# A survey of band gap and effective electron mass in crystals of four elements

Listed below are 8 crystals of four elements together with their band gap and effective electron mass, as calculated with PBEsol+U in VASP. Before these calculations, all structures were relaxed with PBEsol. The mean atomic mass is included for reference. It comes from the formula, not from the calculations.

```json
[
  {"crystal": "Sr2HfTiO6", "structure": "P4/mbm", "mean atomic mass (u)": 49.76, "band gap (eV)": 2.528, "electron mass (mₑ)": 0.725},
  {"crystal": "CdCo2SnO6", "structure": "R3", "mean atomic mass (u)": 44.50, "band gap (eV)": 1.524, "electron mass (mₑ)": 2.105},
  {"crystal": "Zn4Te2SeS", "structure": "Amm2", "mean atomic mass (u)": 78.47, "band gap (eV)": 0.848, "electron mass (mₑ)": 0.135},
  {"crystal": "Mn2MoSiO7", "structure": "Cm", "mean atomic mass (u)": 31.45, "band gap (eV)": 1.049, "electron mass (mₑ)": 2.156},
  {"crystal": "Sr2NbAlO6", "structure": "P4/mmm", "mean atomic mass (u)": 39.11, "band gap (eV)": 2.288, "electron mass (mₑ)": 0.828},
  {"crystal": "Ba2HfPbO6", "structure": "P4/mmm", "mean atomic mass (u)": 75.63, "band gap (eV)": 0.534, "electron mass (mₑ)": 0.192},
  {"crystal": "TiSnPb2O6", "structure": "P4mm", "mean atomic mass (u)": 67.70, "band gap (eV)": 2.272, "electron mass (mₑ)": 0.452},
  {"crystal": "NaLiCo2O4", "structure": "R-3m", "mean atomic mass (u)": 26.47, "band gap (eV)": 2.325, "electron mass (mₑ)": 1.309}
]
```

In this set, no crystal exceeds Mn2MoSiO7 in effective electron mass (2.156 mₑ), and none falls below Zn4Te2SeS (0.135 mₑ). The mean atomic mass and the effective electron mass broadly run against each other: where the mean atomic mass is higher, the effective electron mass is usually smaller. A counterexample is provided by CdCo2SnO6 and Sr2NbAlO6. With a mean atomic mass of 44.50 u, CdCo2SnO6 lies above Sr2NbAlO6 at 39.11 u, but its effective electron mass, at 2.105 mₑ, is larger than the 0.828 mₑ found for Sr2NbAlO6.